# Crystals that contain tin: minimum direct gaps

Calculations with the unnamed plane-wave code at the HSE03 level have now been completed for 9 crystals that contain tin, and the table gives their minimum direct gaps. Relaxation of the structures had been done with PBE before this step. The column of mean atomic masses follows from each formula and needs no calculation.

```
crystal             mean atomic mass (u)  minimum direct gap (eV)
Sr2TiSnO6 (I4/m)                    43.8                    4.173
MgCd2SnO4 (P4mm)                    54.0                    1.492
SnC (zinc blende)                   65.4                    1.236
Sr2ZrSnO6 (P4/mbm)                  48.1                    4.070
Sn4PbTe2S3 (R3m)                   103.3                    0.263
Sr2TiSnO6 (Pmm2)                    43.8                    4.345
Cs2SnCl6 (Fm-3m)                    66.4                    3.722
Zr3Sn3N8 (Imm2)                     53.0                    1.770
SnC (wurtzite)                      65.4                    1.436
```

Where the mean atomic mass is higher, the minimum direct gap is usually smaller. Against this trend, Cs2SnCl6 has a higher mean atomic mass than MgCd2SnO4 (66.4 u and 54.0 u), but its minimum direct gap of 3.722 eV is larger than the 1.492 eV of MgCd2SnO4. On average, the minimum direct gap comes to 4.196 eV for the 3 crystals that contain strontium, against 1.653 eV for the rest.